The table below gives the Debye temperature and formation energy of 14 crystals of space group Imm2 that contain carbon, all calculated with PET-OMAD-S in UPET.

```
crystal     elastic Debye temperature (K)  formation energy (eV/atom)
Zr4HfCN4                            588.4                     −1.7937
ZrHf2CN2                            537.7                     −1.6949
Hf2TiCN2                            572.1                     −1.6602
Ti2NbCN2                            774.5                     −1.4668
Hf4NbC3N2                           535.2                     −1.3579
TaNbCS                              526.1                     −0.7565
Ti2WMoCN                            458.2                     −0.7206
Ti2SiC                              731.8                     −0.5654
TiRuMo2CN                           527.4                     −0.3667
TaMoC2                              585.5                     −0.2957
TaNbC2                              487.7                     −0.2576
Si3GeC2                             738.1                      0.0707
Si7C3                               757.7                      0.0709
Si3Ge4Sn2C                          281.9                      0.2564
```

No crystal in the table exceeds the formation energy of Si3Ge4Sn2C, which is 0.2564 eV/atom, and none falls below that of Zr4HfCN4, which is −1.7937 eV/atom. The formation energy and the Debye temperature show no clear relation in this table. Crystals that contain hafnium, 4 in number, show a mean formation energy of −1.6267 eV/atom, compared with −0.4031 eV/atom for the rest.